### Crystals that contain barium: calculated density, mean nearest-neighbour distance, bulk modulus and transverse speed of sound

This table collects PBE+SOC results for the density, mean nearest-neighbour distance, bulk modulus and transverse speed of sound of 6 crystals that contain barium. I performed the calculations with SIESTA.

| crystal | structure | density (g/cm³) | mean nearest-neighbour distance (Å) | bulk modulus (GPa) | transverse speed of sound (km/s) |
|---|---|---|---|---|---|
| BaTiO3 | cubic perovskite | 5.93 | 2.180 | 164.6 | 4.340 |
| BaZrO3 | cubic perovskite | 6.05 | 2.292 | 148.6 | 3.954 |
| BaSnO3 | cubic perovskite | 6.75 | 2.281 | 126.6 | 3.663 |
| BaO | rock salt | 5.83 | 2.795 | 70.7 | 2.604 |
| BaS | rock salt | 4.20 | 3.224 | 42.9 | 2.439 |
| BaSe | rock salt | 4.84 | 3.336 | 37.6 | 2.145 |

I find that the ranking by bulk modulus matches the ranking by transverse speed of sound without exception. The series BaO 2.604 km/s, BaS 2.439 km/s, BaSe 2.145 km/s shows a steady decline in transverse speed of sound from one member to the next.